**Point defects in crystals that contain fluorine: maximum atomic spin moment and maximum gap near the Fermi level**

Listed below are 6 point defects in crystals that contain fluorine together with their maximum atomic spin moment and maximum gap near the Fermi level, as obtained from calculations with PBEsol in VASP.

```
crystal  crystal structure                                                   defect  max. spin moment of an atom (μB)  max. gap near the Fermi level (eV)
AlF3                  Cmcm                               Ge-doped, cell of 24 atoms                              0.42                               3.691
LuYF6                 P2/m  F vacancy (next to 3 F, 2 Lu and 1 Y), cell of 31 atoms                              0.17                               5.035
NaBiF6               Fm-3m                             Bi vacancy, cell of 31 atoms                              0.75                               0.906
PbF2              fluorite                                S-doped, cell of 24 atoms                              0.33                               3.077
ZrMnF6               Fm-3m                               Nb-doped, cell of 32 atoms                              4.57                               1.714
Cs2MnF6              Fm-3m                             Cs vacancy, cell of 35 atoms                              2.49                               2.250
```

Among the entries, Nb-doped ZrMnF6 has the largest maximum atomic spin moment, at 4.57 μB, and the F vacancy in LuYF6 has the smallest maximum atomic spin moment, at 0.17 μB. The data suggest an inverse link between maximum atomic spin moment and maximum gap near the Fermi level, in the sense that a smaller maximum gap near the Fermi level is mostly found together with a larger maximum atomic spin moment. A counterexample is provided by Ge-doped AlF3 and S-doped PbF2. The former has the larger maximum atomic spin moment, 0.42 μB as opposed to 0.33 μB, but the larger maximum gap near the Fermi level, 3.691 eV as opposed to 3.077 eV.